This table holds calculated values of the product of resistivity and mean free path, density and phonon-limited resistivity at 300 K for 11 crystals of three elements. All calculations used r2SCAN and were run in the unnamed plane-wave code.

```
crystal   structure  resistivity × mean free path (×10⁻¹⁶ Ω m²)  density (g/cm³)  resistivity from phonons at 300 K (μΩ cm)
TiVN         P4/nmm                                      11.064              5.7                                         16
TaNi2Si2     I4/mmm                                      13.636              9.3                                         25
HfNi2Si2     I4/mmm                                       9.724              8.8                                         12
Al3Ni2Rh     P4/mmm                                      10.090              6.8                                          8
LuPd2Sn     Heusler                                      13.832             11.4                                         44
Sc2ZrN3       P-3m1                                      16.825              5.3                                         18
NbNi2Si2     I4/mmm                                      14.573              6.9                                         28
ScPd2Sn     Heusler                                      14.020              8.9                                         50
Al3RhIr2     P4/mmm                                      21.802             11.8                                          5
Al4CuW       I4/mmm                                      24.315              5.6                                         10
Sr3InO        Pm-3m                                      21.856              4.6                                         75
```

In this table, the phonon-limited resistivity at 300 K and the product of resistivity and mean free path show no clear relation. Sr3InO has the highest phonon-limited resistivity at 300 K in the table, 75 μΩ cm, and Al3RhIr2 the lowest, 5 μΩ cm.